The table lists 12 films with (110) faces together with their mean nearest-neighbour distance and surface energy. All values were calculated with SevenNet-0 in SevenNet.

```
crystal       crystal structure    film  mean nearest-neighbour distance (Å)  surface energy (J/m²)
LiBiI4(110)                Imma   9.4 Å                               2.9373                   0.06
Mg2Sn(110)         antifluorite  11.9 Å                               2.9299                   0.59
Nb2Au3(110)              I4/mmm   4.1 Å                               2.7641                   1.20
Pd8Mo(110)               I4/mmm  11.6 Å                               2.7207                   1.16
TiCo(110)             CsCl type   8.4 Å                               2.5055                   1.40
Mn2AlW(110)             Heusler   4.1 Å                               2.4798                   2.50
MnNi(110)             CsCl type   4.1 Å                               2.4522                   1.68
AlNi(110)             CsCl type   6.1 Å                               2.4476                   1.19
Li2S(110)          antifluorite  10.1 Å                               2.4251                   0.45
MnCo2Si(110)            Heusler   7.9 Å                               2.3742                   1.76
GdYN2(110)               P4/mmm   9.8 Å                               2.3733                   0.80
CdO(110)            zinc blende  10.8 Å                               2.1791                   0.66
```

We find no clear trend connecting mean nearest-neighbour distance and surface energy for these crystals.